# Worked example with films that contain oxygen: electron affinity, ionisation energy and band gap

Here we look at 16 films that contain oxygen. For each one, the table gives the electron affinity, ionisation energy and band gap as calculated with PBEsol using Quantum ESPRESSO. As a preparation step, all crystal structures were relaxed with PBE.

| crystal | crystal structure | film | electron affinity (eV) | ionisation energy (eV) | band gap (eV) |
|---|---|---|---|---|---|
| TiSiO4(010) | Cmmm | 9.5 Å | 6.821 | 7.399 | 0.58 |
| YTaO4(100) | I-4m2 | 6.0 Å | 3.945 | 5.669 | 1.72 |
| SnSiO4(100) | – | 9 Å, O at the surface | 5.601 | 7.417 | 1.82 |
| ZrO2(010) | P2_1/c | 13.1 Å | 1.586 | 3.662 | 2.08 |
| Y2O3(11-20) | P-3m1 | 7.3 Å | 1.637 | 4.429 | 2.79 |
| LaYO3(11-20) | P3m1 | 7.6 Å | 1.363 | 4.244 | 2.88 |
| ZrTiO4(100) | – | 8 Å, O at the surface | 3.943 | 6.872 | 2.93 |
| Li2O(111) | antifluorite | 8.0 Å | 1.015 | 3.978 | 2.96 |
| ScTaO4(001) | P2/c | 7.7 Å | 3.530 | 6.519 | 2.99 |
| MgO(10-10) | P6_3/mmc | 18.3 Å | 2.240 | 5.290 | 3.05 |
| HfGeO4(001) | I4_1/a | 5.3 Å | 4.175 | 7.408 | 3.23 |
| ZrHfO4(010) | – | 10 Å, O at the surface | 3.714 | 7.075 | 3.36 |
| PbCO3(010) | Pnma | 10.5 Å | 3.390 | 6.760 | 3.37 |
| HfO2(100) | P4_2/nmc | 7.2 Å | 2.097 | 5.957 | 3.86 |
| MgSiO3(0001) | R-3 | 9.1 Å | 1.123 | 5.201 | 4.08 |
| SiO2(100) | rutile | 10.6 Å | 4.042 | 8.575 | 4.53 |

A quick scan shows that the ionisation energy ranges from 3.662 eV for ZrO2(010) up to 8.575 eV for SiO2(100). As a general pattern, the ionisation energy tends to be higher where the electron affinity is larger. Some crystals may not follow it. Not every pair follows it. Compare TiSiO4(010) and SiO2(100): the electron affinity of TiSiO4(010) is 6.821 eV, that of SiO2(100) is 4.042 eV, but for the ionisation energy we find 7.399 eV for TiSiO4(010) and 8.575 eV for SiO2(100), so the ionisation energy of TiSiO4(010) is lower.